**Crystals of three elements, with calculated densities of states near the Fermi level**

Calculated data: densities of states near the Fermi level of 7 crystals of three elements. Method: revTPSS. Program: VASP. The calculations use structures relaxed beforehand with PBEsol. Unlike the other columns, the mean atomic mass is derived from the formula.

```
crystal            DOS within 0.2 eV of the Fermi level (states/eV per atom)  mean atomic mass (u)
CoNiSi4 (P4/mmm)                                                       0.184                 38.33
CoPdSi4 (P4/mmm)                                                       0.209                 46.28
Nb4VN5 (P-6m2)                                                         0.125                 49.26
CoPtSi4 (P4/mmm)                                                       0.205                 61.06
HfTiC2 (P4/mmm)                                                        0.146                 62.59
TaNbN2 (P-6m2)                                                         0.180                 75.47
Ag3Au3Sn2 (P-6m2)                                                      0.258                143.99
```

Ag3Au3Sn2 has the highest density of states near the Fermi level in the table, 0.258 states/eV per atom. Nb4VN5 has the lowest density of states near the Fermi level, 0.125 states/eV per atom. There is no clear link between density of states near the Fermi level and mean atomic mass here. Down one group: CoNiSi4 0.184 states/eV per atom, CoPdSi4 0.209 states/eV per atom, CoPtSi4 0.205 states/eV per atom. The density of states near the Fermi level does not change in one direction.